Calculated transverse speed of sound, mean nearest-neighbour distance and Young's modulus of crystals of four elements

The following table gathers 11 crystals of four elements, together with their transverse speed of sound, mean nearest-neighbour distance and Young's modulus as calculated at the MACE-MPA-0 level in MACE 0.3.16. Keep in mind that the mean atomic mass needs no calculation at all: the formula alone determines it.

```
crystal             transverse speed of sound (km/s)  mean nearest-neighbour distance (Å)  Young's modulus (GPa)  mean atomic mass (u)
Li2AlGaO4 (C222_1)                              3.88                               1.8409                  122.5                  21.8
TaNbGa2O8 (I-4m2)                               3.33                               1.8625                  197.0                  45.1
KHgAs3O6 (R3)                                   1.02                               1.9015                   12.0                  50.9
Ta3NbGa4O16 (C2)                                3.23                               1.9503                  201.8                  48.8
MgZn2CdO4 (P1)                                  2.33                               2.0019                   73.2                  41.4
TiMn2SnO6 (R3)                                  3.52                               2.0259                  170.9                  37.2
NaLiTa2O6 (Cmmm)                                3.92                               2.0878                  251.5                  48.8
Zr2HfCN2 (I4mm)                                 4.26                               2.2689                  408.9                  66.8
Hf2Sn2SeS7 (P1)                                 2.14                               2.5647                   71.6                  74.8
MgHfFe2Re2 (Pm)                                 2.36                               2.6445                  179.8                 114.5
CsTlIBr2 (P4/mmm)                               1.08                               3.2423                   14.8                 124.8
```

If you plot the transverse speed of sound against the Young's modulus, most points follow a rising trend, so a higher Young's modulus usually means a higher transverse speed of sound. You can see an exception in Ta3NbGa4O16 and Li2AlGaO4: Ta3NbGa4O16 has the higher Young's modulus of the two, 201.8 GPa compared with 122.5 GPa, and still its transverse speed of sound (3.23 km/s) is lower than that of Li2AlGaO4 (3.88 km/s). As for the transverse speed of sound, the two ends of the range are marked by Zr2HfCN2 with 4.26 km/s and by KHgAs3O6 with 1.02 km/s.